For 10 crystals of space group R3m, the estimated Vickers hardness, transverse speed of sound and isotopically pure lattice thermal conductivity at 300 K listed here were obtained from calculations with PET-OMAD-S, carried out in UPET 0.3.1.

```
crystal      estimated Vickers hardness (GPa)  transverse speed of sound (km/s)  lattice thermal conductivity at 300 K, single isotopes (W/(m K))
Ga2In5Sb7                                 3.2                              1.94                                                              7.75
Ga5Sb4As                                  4.1                              2.22                                                             16.56
Ge11Sn3                                   4.4                              2.33                                                             11.76
AlGa2In2As5                               4.5                              2.42                                                             12.93
AlGa3InAs5                                4.9                              2.54                                                             14.93
Al5Sb4As                                  4.5                              2.67                                                             25.63
Ga2In5N7                                  8.6                              2.91                                                             44.54
Ga3In2N5                                 10.8                              3.31                                                             52.60
GaAlP2                                    5.9                              3.49                                                             45.54
Si3Ge                                     7.2                              3.90                                                             69.49
```

Taken as a whole, the table shows a higher transverse speed of sound for crystals whose estimated Vickers hardness is higher. An exception is found in Ga2In5N7 and GaAlP2. The estimated Vickers hardness of Ga2In5N7 is higher (8.6 GPa against 5.9 GPa), but its transverse speed of sound, at 2.91 km/s, is lower than that of GaAlP2, at 3.49 km/s.